## Table: band gaps for crystals of space group R3m that contain sulfur

We calculate band gaps for 16 crystals of space group R3m that contain sulfur with LDA (VWN), using FLEUR, and list them below. All structures were relaxed with rev-vdW-DF2 before these calculations. Mean atomic masses come from the chemical formulas, not from the calculations.

| crystal | mean atomic mass (u) | band gap (eV) |
|---|---|---|
| PdPtTeS | 115.3 | 0.000 |
| CdSnS2 | 73.8 | 0.790 |
| HgSnS2 | 95.9 | 0.564 |
| Ge2TeS | 76.2 | 0.510 |
| GeSnTeS | 87.8 | 0.329 |
| WS2 | 82.7 | 0.940 |
| NiPtS2 | 79.5 | 0.000 |
| CdSnTeS | 97.7 | 0.000 |
| ZnPbS2 | 84.2 | 0.637 |
| MgPbS2 | 73.9 | 1.131 |
| CuPbTeS | 107.6 | 0.000 |
| BePbTeS | 94.0 | 0.000 |
| NiPtTeS | 103.4 | 0.000 |
| MoS2 | 53.4 | 0.819 |
| GeSb2Te3S | 104.4 | 0.241 |
| GeS | 52.3 | 0.441 |

Crystals with a higher mean atomic mass tend to have a smaller band gap. Compare WS2 with GeS: the mean atomic mass of WS2 is higher at 82.7 u (against 52.3 u), but its band gap of 0.940 eV is larger than the 0.441 eV of GeS.